This table covers 19 crystals of three elements. For each crystal it gives the elastic constant C13, elastic constant C33, density and formation energy. The values come from calculations with PET-OMat-S, run in UPET.

```
crystal,structure,C13 (GPa),C33 (GPa),density (g/cm³),formation energy (eV/atom)
ScAlBr6,R-3,16.6,61.91,4.06,-1.443
LaAl2N3,P-3m1,89.1,425.51,5.71,-0.908
In3BrCl2,P-6m2,15.8,29.39,3.93,-0.879
MgZn3Se4,P-4m2,42.4,73.85,4.56,-0.840
YAlP2,P3m1,48.9,106.02,2.86,-0.738
PdPtSi,half-Heusler,155.4,208.52,11.63,-0.689
Pt6Si2Pb,P-6,136.1,197.54,16.15,-0.396
InAuPd2,P4_2/mmc,121.6,158.94,12.62,-0.381
AlAgTe2,I-42d,35.2,52.85,5.15,-0.369
La6AlPb,P4/mmm,31.2,54.35,6.94,-0.277
SrY2Si2,P4mm,21.8,37.15,2.91,-0.274
Mn3Al2Co3,P-4m2,96.9,163.33,6.73,-0.181
Mg6CuAu,P4/mmm,46.9,47.89,4.43,-0.161
Au7Pd2Sn3,P3m1,80.0,109.15,14.23,-0.154
Fe2NiRh,P4/mmm,131.5,262.86,9.07,0.000
Ag2AuSn,P-6m2,51.2,129.48,11.05,0.041
Ti3Cu7Mo3,R3m,110.0,229.12,8.16,0.062
Ni2Cu2Rh,I4/mmm,159.9,202.08,9.66,0.088
Si3Ge3P8,P-6,41.2,96.52,2.84,0.160
```

- No crystal in the table has an elastic constant C13 above that of Ni2Cu2Rh, which is 159.9 GPa. None has an elastic constant C13 below that of In3BrCl2, which is 15.8 GPa.
- In most cases, the crystal with the higher elastic constant C13 also has the higher elastic constant C33.
- Pt6Si2Pb and LaAl2N3 form an exception. Pt6Si2Pb has the higher elastic constant C13 of the two, with 136.1 GPa against 89.1 GPa. Its elastic constant C33, however, is lower, with 197.54 GPa against 425.51 GPa.
- Consider the 3 crystals that contain palladium. Their elastic constant C13 has a mean of 119.0 GPa. The other crystals have a mean elastic constant C13 of 67.2 GPa.